## Crystals of space group P4/mmm and their Debye temperature, volume per atom and bulk modulus

The table lists the Debye temperature, volume per atom and bulk modulus of 17 crystals of space group P4/mmm. All values were calculated with PET-OMat-S in UPET.

| crystal | elastic Debye temperature (K) | volume per atom (Å³) | bulk modulus (GPa) |
|---|---|---|---|
| TaCo2Rh | 455.96 | 12.99 | 239 |
| ZrVC2 | 758.29 | 11.12 | 237 |
| CuIr | 287.72 | 13.36 | 217 |
| HfInN2 | 346.20 | 12.62 | 186 |
| Al6CoPtRh4 | 409.21 | 13.42 | 184 |
| HgRu2Si | 321.14 | 15.08 | 170 |
| TiVCo4Sn2 | 442.31 | 13.85 | 166 |
| Sr2VAlO6 | 660.97 | 11.43 | 160 |
| NiRuSi4 | 405.57 | 14.29 | 152 |
| FeNiSi4 | 424.20 | 13.02 | 144 |
| Co2AuSn | 304.80 | 14.69 | 143 |
| Ti2AgPt | 305.64 | 16.39 | 134 |
| LaCrSO2 | 468.37 | 15.14 | 129 |
| TiAl | 526.90 | 16.23 | 110 |
| Sc2AlRu | 411.43 | 17.85 | 105 |
| LaCoNiGe2 | 300.15 | 17.42 | 103 |
| MnCrTe2 | 237.47 | 23.64 | 51 |

The bulk modulus and the volume per atom tend to move in opposite directions. A higher bulk modulus mostly goes with a smaller volume per atom. One exception is CuIr. It has a higher bulk modulus than Sr2VAlO6 (217 GPa against 160 GPa), but a larger volume per atom (13.36 Å³ against 11.43 Å³). HgRu2Si and FeNiSi4 are another exception. HgRu2Si has the higher bulk modulus (170 GPa against 144 GPa), but its volume per atom is larger: 15.08 Å³ against 13.02 Å³.